The change in volume per atom and distance to the site's neighbours of the 19 point defects in crystals that contain silicon in the following table are calculated values, obtained with PBE as implemented in VASP.

```json
[
  {"crystal": "SiC4", "crystal structure": "R3m", "defect": "B-doped, cell of 40 atoms", "change in volume (%)": 0.616, "mean distance to neighbours (Å)": 1.8447},
  {"crystal": "CaSiSnO5", "crystal structure": "C2/c", "defect": "Al-doped, cell of 32 atoms", "change in volume (%)": -2.532, "mean distance to neighbours (Å)": 1.9323},
  {"crystal": "ZnSiN2", "crystal structure": "Pna2_1", "defect": "25% Ga", "change in volume (%)": 3.546, "mean distance to neighbours (Å)": 1.9400},
  {"crystal": "SiO2", "crystal structure": "rutile", "defect": "12.5% F", "change in volume (%)": 12.950, "mean distance to neighbours (Å)": 2.0330},
  {"crystal": "Si", "crystal structure": "diamond", "defect": "1.85% C", "change in volume (%)": -2.182, "mean distance to neighbours (Å)": 2.0404},
  {"crystal": "Si3SnO8", "crystal structure": "C2/m", "defect": "Sb-doped, cell of 36 atoms", "change in volume (%)": 5.805, "mean distance to neighbours (Å)": 2.0668},
  {"crystal": "SiC", "crystal structure": "wurtzite", "defect": "In-doped, cell of 36 atoms", "change in volume (%)": 2.818, "mean distance to neighbours (Å)": 2.1516},
  {"crystal": "Si13Ge", "crystal structure": "R3m", "defect": "2.56% Ga", "change in volume (%)": 0.333, "mean distance to neighbours (Å)": 2.4195},
  {"crystal": "FeCo2Si", "crystal structure": "Heusler", "defect": "25% Ge", "change in volume (%)": 1.567, "mean distance to neighbours (Å)": 2.4758},
  {"crystal": "Si11Sn", "crystal structure": "Cm", "defect": "As-doped, cell of 36 atoms", "change in volume (%)": 0.001, "mean distance to neighbours (Å)": 2.5333},
  {"crystal": "Si2Sn", "crystal structure": "I-4m2", "defect": "5% As", "change in volume (%)": 0.908, "mean distance to neighbours (Å)": 2.5354},
  {"crystal": "BaAlSiH", "crystal structure": "P3m1", "defect": "11.1% P, +0.5% biaxial strain in the (0001) plane", "change in volume (%)": -0.237, "mean distance to neighbours (Å)": 2.5426},
  {"crystal": "Si3Sn", "crystal structure": "P-6m2", "defect": "In-doped, cell of 32 atoms", "change in volume (%)": 1.723, "mean distance to neighbours (Å)": 2.5699},
  {"crystal": "Si2Ge", "crystal structure": "Cm", "defect": "6.25% Mg", "change in volume (%)": 2.165, "mean distance to neighbours (Å)": 2.5979},
  {"crystal": "Si5Ge2Sn", "crystal structure": "R3m", "defect": "Sb-doped, cell of 32 atoms", "change in volume (%)": -0.127, "mean distance to neighbours (Å)": 2.6031},
  {"crystal": "W2MoSi4Ge2", "crystal structure": "C2", "defect": "As-doped, cell of 27 atoms", "change in volume (%)": 1.259, "mean distance to neighbours (Å)": 2.7201},
  {"crystal": "HfTiSi2", "crystal structure": "P2_1/m", "defect": "Sb-doped, cell of 32 atoms", "change in volume (%)": 2.166, "mean distance to neighbours (Å)": 2.7713},
  {"crystal": "ZrTiSi4", "crystal structure": "P2_1/m", "defect": "Hf-doped, cell of 24 atoms", "change in volume (%)": -0.356, "mean distance to neighbours (Å)": 2.7906},
  {"crystal": "HfNi2Si2", "crystal structure": "I4/mmm", "defect": "Zr-doped, cell of 25 atoms", "change in volume (%)": 0.285, "mean distance to neighbours (Å)": 2.9847}
]
```

At one end of the range stands SiO2 with 12.5% F, whose change in volume per atom of 12.950 % is the largest in the table, and at the other end Al-doped CaSiSnO5, with -2.532 %. No consistent pattern links the change in volume per atom to the distance to the site's neighbours among the crystals listed. For the 3 crystals that contain oxygen, the mean change in volume per atom comes to 5.408 %, and for the others to 0.905 %.